**Electronic permittivity, elastic constant C13 and effective electron mass of crystals of space group R3m**

The following table contains calculated values of the electronic permittivity, elastic constant C13 and effective electron mass for 10 crystals of space group R3m. The calculations were carried out in the unnamed code with PBEsol.

```
crystal     electronic relative permittivity  C13 (GPa)  electron mass (mₑ)
Sc2AlIn2N5                               8.6      101.4                 0.6
Y2ScInN4                                 9.9       95.2                 0.4
Zn5Cd2S7                                 6.2       46.7                 0.2
Zn3CdSeS3                                6.5       44.1                 0.1
ZnBe3SeS3                                5.8       43.4                 0.4
Mg2Zn3SeS4                               5.5       42.8                 0.2
B5SbAs3P                                10.2       41.4                 0.3
Ca2ClF3                                  2.5       32.1                 0.6
Sr2ClF3                                  2.4       26.5                 0.5
Ba2ClF3                                  2.5       22.2                 0.5
```

The lowest electronic permittivity is obtained for Sr2ClF3, with 2.4, and the highest for B5SbAs3P, with 10.2. For most entries, a higher electronic permittivity is accompanied by a higher elastic constant C13. B5SbAs3P and Zn5Cd2S7 run against this tendency. Although B5SbAs3P has the higher electronic permittivity (10.2, compared with 6.2 for Zn5Cd2S7), its elastic constant C13 of 41.4 GPa is lower than the 46.7 GPa of Zn5Cd2S7.

Calculations of this kind do not show whether all of these crystals can be made, and some of them exist only on paper.